**Crystals that contain oxygen: calculated density and volume per atom**

For this exercise we take 7 crystals that contain oxygen and tabulate their density and volume per atom, values that were calculated with vdW-DF2 using VASP. The mean atomic mass in the table is not a result of the calculations but follows directly from the formula.

```
crystal          density (g/cm³)  volume per atom (Å³)  mean atomic mass (u)
BPO4 (I-4)                   2.7                  10.9                 17.63
MgO2 (Pa-3)                  3.1                  10.0                 18.77
TiO2 (P4_2/mnm)              4.0                  11.1                 26.62
TiO (WC type)                5.1                  10.3                 31.93
Cu2O (Pn-3m)                 5.5                  14.4                 47.70
SnO2 (rutile)                6.3                  13.2                 50.24
CdO (rock salt)              7.3                  14.5                 64.20
```

The volume per atom ranges from 10.0 Å³ for MgO2 up to 14.5 Å³ for CdO. If we order the crystals by volume per atom, the mean atomic mass mostly increases along the list, so a larger volume per atom tends to come with a higher mean atomic mass. One exception is BPO4 compared with MgO2. Its volume per atom of 10.9 Å³ exceeds the 10.0 Å³ of MgO2, while its mean atomic mass of 17.63 u is lower than the 18.77 u of MgO2.